# Calculated maximum gap near the Fermi level, outward shift of the neighbours and maximum shift of a host atom of point defects in crystals that contain carbon

In this section I turn to 7 point defects in crystals that contain carbon. Their maximum gap near the Fermi level, outward shift of the neighbours and maximum shift of a host atom, as listed below, come from calculations with PBE that I carried out in VASP 6.6.1.

| crystal | crystal structure | defect | max. gap near the Fermi level (eV) | mean outward shift of neighbours (Å) | max. shift of a host atom (Å) |
|---|---|---|---|---|---|
| Si5SnC6 | P3m1 | C-on-Si antisite (site 4 of 5), cell of 36 atoms | 0.6 | −0.22 | 0.260 |
| TiSi5C6 | P3m1 | Si vacancy (site 1 of 5), cell of 47 atoms | 0.7 | 0.29 | 0.360 |
| NiCO3 | R-3c | Ni vacancy, cell of 29 atoms | 0.8 | 0.15 | 0.270 |
| SiC | P6_3mc | Si-on-C antisite (site 1 of 2), +3.6% biaxial strain in the (0001) plane, cell of 32 atoms | 0.8 | 0.22 | 0.267 |
| Si4SnC5 | I-4m2 | C vacancy (site 1 of 3), cell of 49 atoms | 1.1 | 0.00 | 0.085 |
| MgPbC2N4 | C2/m | Mg vacancy, cell of 31 atoms | 1.2 | 0.31 | 0.337 |
| Cs2CdFeC6N6 | Fm-3m | Cs vacancy, cell of 31 atoms | 3.7 | 0.04 | 0.105 |

Looking down the table, I see that the crystals with a larger maximum shift of a host atom mostly show a larger outward shift of the neighbours too. A counterexample: the C-on-Si antisite in Si5SnC6 (maximum shift of a host atom 0.260 Å, outward shift of the neighbours −0.22 Å) and the C vacancy in Si4SnC5 (maximum shift of a host atom 0.085 Å, outward shift of the neighbours 0.00 Å). The maximum shift of a host atom of the C-on-Si antisite in Si5SnC6 is larger, yet its outward shift of the neighbours is smaller. The maximum shift of a host atom ranges from 0.085 Å for the C vacancy in Si4SnC5 to 0.360 Å for the Si vacancy in TiSi5C6.